Calculated values of outward shift of the neighbours and maximum shift of a host atom for barium vacancies

The following table gives the outward shift of the neighbours and maximum shift of a host atom for 15 barium vacancies. These values come from SevenNet-0 calculations carried out in SevenNet.

```
crystal     crystal structure                                                                 defect  mean outward shift of neighbours (Å)  max. shift of a host atom (Å)
Ba2CuO2F                 R-3m                                           Ba vacancy, cell of 41 atoms                                  0.35                          0.379
BaF2                 fluorite                                           Ba vacancy, cell of 23 atoms                                  0.33                          0.330
BaO2                     Immm  Ba vacancy, −1.6% biaxial strain in the (100) plane, cell of 23 atoms                                  0.16                          0.301
BaZrO3                 P4/mmm  Ba vacancy, +1.5% biaxial strain in the (001) plane, cell of 29 atoms                                  0.12                          0.143
Ba2TaBiO6                I4/m                                           Ba vacancy, cell of 29 atoms                                  0.12                          0.564
Ba2ZrSnO6              P4/mmm                                           Ba vacancy, cell of 29 atoms                                  0.11                          0.150
Ba3Mn2O8                 R-3m                             Ba vacancy (6-fold site), cell of 25 atoms                                  0.09                          0.120
Ba2TiSnO6                Amm2                                           Ba vacancy, cell of 29 atoms                                  0.07                          0.147
Ba3ZrSnO7                I4mm                             Ba vacancy (site 1 of 3), cell of 23 atoms                                  0.06                          0.132
Ba2ZrTiO6               Fm-3m                                           Ba vacancy, cell of 29 atoms                                  0.05                          0.084
Ba3Hf2TiO9              P-3m1                             Ba vacancy (site 1 of 2), cell of 29 atoms                                  0.04                          0.110
BaSrTi2O6                I4mm                                           Ba vacancy, cell of 39 atoms                                  0.04                          0.082
Ba3HfTi2O9                 Cm                             Ba vacancy (site 1 of 3), cell of 29 atoms                                  0.03                          0.273
BaAgAs               P6_3/mmc                                           Ba vacancy, cell of 23 atoms                                 −0.01                          0.081
BaGa6Ag                P4/mmm                                           Ba vacancy, cell of 31 atoms                                 −0.05                          0.078
```

The maximum shift of a host atom spans from 0.078 Å for the Ba vacancy in BaGa6Ag to 0.564 Å for the Ba vacancy in Ba2TaBiO6. Where the outward shift of the neighbours is larger, the maximum shift of a host atom is usually larger too. The Ba vacancy in Ba3Mn2O8 departs from this trend. Its outward shift of the neighbours is larger than that of the Ba vacancy in Ba3HfTi2O9 (0.09 Å against 0.03 Å), yet its maximum shift of a host atom is smaller (0.120 Å against 0.273 Å).